**Defect formation energy and maximum shift of a host atom of point defects in crystals that contain tin**

The table lists defect formation energy and maximum shift of a host atom for 14 point defects in crystals that contain tin. All values were calculated at the PET-OMat-S level with UPET 0.3.1.

<table>
<tr><th>crystal</th><th>crystal structure</th><th>defect</th><th>defect formation energy (eV)</th><th>max. shift of a host atom (Å)</th></tr>
<tr><td>SiGe3Sn2</td><td>P3m1</td><td>Sn interstitial, cell of 25 atoms</td><td>2.3</td><td>1.57</td></tr>
<tr><td>LiSn2SbO6</td><td>R3</td><td>Li-on-Sn antisite (site 1 of 2), cell of 30 atoms</td><td>−0.6</td><td>0.79</td></tr>
<tr><td>Si5GeSnC5</td><td>P3m1</td><td>Ge-on-C antisite (site 2 of 5), cell of 36 atoms</td><td>1.7</td><td>0.62</td></tr>
<tr><td>Sn3Se5S</td><td>–</td><td>Se vacancy (site 1 of 5), sheet, cell of 26 atoms</td><td>1.1</td><td>0.55</td></tr>
<tr><td>HfSnO4</td><td>Cmmm</td><td>Sn vacancy, cell of 23 atoms</td><td>11.4</td><td>0.51</td></tr>
<tr><td>Ge7Sn</td><td>P3m1</td><td>Ge vacancy (site 6 of 7), cell of 31 atoms</td><td>2.4</td><td>0.44</td></tr>
<tr><td>Si4GeSnC4</td><td>P3m1</td><td>Si vacancy (site 1 of 4), cell of 29 atoms</td><td>−1.0</td><td>0.36</td></tr>
<tr><td>La3Co4Sn13</td><td>Pm-3n</td><td>Sn-on-Co antisite, cell of 40 atoms</td><td>2.3</td><td>0.30</td></tr>
<tr><td>ZnSnO3</td><td>R32</td><td>Zn vacancy, cell of 39 atoms</td><td>5.5</td><td>0.20</td></tr>
<tr><td>ZrSnSe4</td><td>Imma</td><td>Se-on-Sn antisite, cell of 24 atoms</td><td>1.5</td><td>0.16</td></tr>
<tr><td>Cu2AuPd6Sn3</td><td>Pmmm</td><td>Cu-on-Sn antisite (next to 2 Au, 2 Cu and 8 Pd), cell of 24 atoms</td><td>0.6</td><td>0.16</td></tr>
<tr><td>Sn3TeSe2</td><td>P-3m1</td><td>Sn-on-Te antisite, cell of 24 atoms</td><td>1.5</td><td>0.12</td></tr>
<tr><td>Si2GeSn</td><td>R3m</td><td>Si interstitial, cell of 53 atoms</td><td>2.5</td><td>0.12</td></tr>
<tr><td>Cu2AuSn3</td><td>P6_3/mmc</td><td>Au-on-Cu antisite, cell of 36 atoms</td><td>−0.3</td><td>0.11</td></tr>
</table>

In these crystals, maximum shift of a host atom and defect formation energy do not appear to be related in any clear way. Of all entries, the Sn interstitial in SiGe3Sn2 has the largest maximum shift of a host atom, 1.57 Å. The Au-on-Cu antisite in Cu2AuSn3 has the smallest one, 0.11 Å.